**Computed electron affinity, minimum direct gap and ionisation energy for films with (100) faces**

Using VASP and r2SCAN+rVV10, we obtained the electron affinity, minimum direct gap and ionisation energy of 10 films with (100) faces, listed in the table that follows. Before the calculations reported here, each structure was relaxed with r2SCAN.

| crystal | crystal structure | film | electron affinity (eV) | minimum direct gap (eV) | ionisation energy (eV) |
|---|---|---|---|---|---|
| TiO2(100) | rutile | 9.2 Å | 5.3 | 2.8 | 8.044 |
| GaInS3(100) | C2/m | 8.0 Å | 5.1 | 2.1 | 7.080 |
| AlInAsP(100) | Pmn2_1 | 6.1 Å | 4.7 | 1.0 | 5.646 |
| SiC(100) | Pmma | 9.0 Å | 4.2 | 0.3 | 4.469 |
| Ga2InSb3(100) | I-4m2 | 8.8 Å | 4.0 | 0.7 | 4.707 |
| Ga2AsN(100) | Pmn2_1 | 7.1 Å | 4.0 | 1.7 | 5.500 |
| SiGe3(100) | C2/m | 19.5 Å, H-capped | 3.6 | 0.9 | 4.521 |
| SiO2(100) | I4_1/amd | 3.5 Å | 2.6 | 6.0 | 8.431 |
| ZrO2(100) | P4_2/nmc | 3.6 Å | 2.4 | 4.1 | 6.438 |
| Bi2O3(100) | P2_1/c | 10.8 Å | 1.9 | 3.0 | 4.675 |

Broadly, where the minimum direct gap is larger, the ionisation energy is higher too. Compare Bi2O3(100) and AlInAsP(100). Bi2O3(100) has the larger minimum direct gap, 3.0 eV against 1.0 eV, yet the ionisation energy of Bi2O3(100), at 4.675 eV, is lower than the 5.646 eV of AlInAsP(100). Of the crystals listed, 4 contain oxygen. Their minimum direct gap averages 4.0 eV, against 1.1 eV for the remaining ones.